**Maximum shift of a host atom, defect formation energy and outward shift of the neighbours of point defects in crystals that contain gallium**

For 6 point defects in crystals that contain gallium the maximum shift of a host atom, defect formation energy and outward shift of the neighbours were computed with SevenNet-0, using SevenNet, and the results are listed below.

| crystal | crystal structure | defect | max. shift of a host atom (Å) | defect formation energy (eV) | mean outward shift of neighbours (Å) |
|---|---|---|---|---|---|
| Al2GaInO6 | R3 | In-on-Ga antisite, cell of 40 atoms | 0.15 | 1.116 | 0.11 |
| AlGa3O6 | R3 | O vacancy (site 2 of 2), cell of 39 atoms | 0.51 | 5.358 | −0.04 |
| Ga4InSb5 | R3m | Ga-on-Sb antisite (site 5 of 5), cell of 30 atoms | 0.18 | 0.660 | −0.13 |
| Ga5SbAs4 | R3m | As vacancy (site 4 of 4), cell of 29 atoms | 0.51 | 2.614 | −0.26 |
| GaB3P4 | P-43m | Ga vacancy, cell of 31 atoms | 0.30 | 0.746 | −0.30 |
| Ga2Te2S | Cc | Ga vacancy (next to 1 S and 3 Te), cell of 39 atoms | 1.48 | 1.252 | −0.41 |

The Ga vacancy in Ga2Te2S has the largest maximum shift of a host atom, at 1.48 Å, while the In-on-Ga antisite in Al2GaInO6 has the smallest, at 0.15 Å. The maximum shift of a host atom and the outward shift of the neighbours broadly run in opposite directions here. A larger maximum shift of a host atom usually means a smaller outward shift of the neighbours, though not in every case. The O vacancy in AlGa3O6 and the Ga vacancy in GaB3P4 are a case where the trend breaks. Although the O vacancy in AlGa3O6 has the larger maximum shift of a host atom, at 0.51 Å versus 0.30 Å, its outward shift of the neighbours is larger, at −0.04 Å versus −0.30 Å. Atoms are exchanged with the pure elements in these defect energies, and all defects are neutral.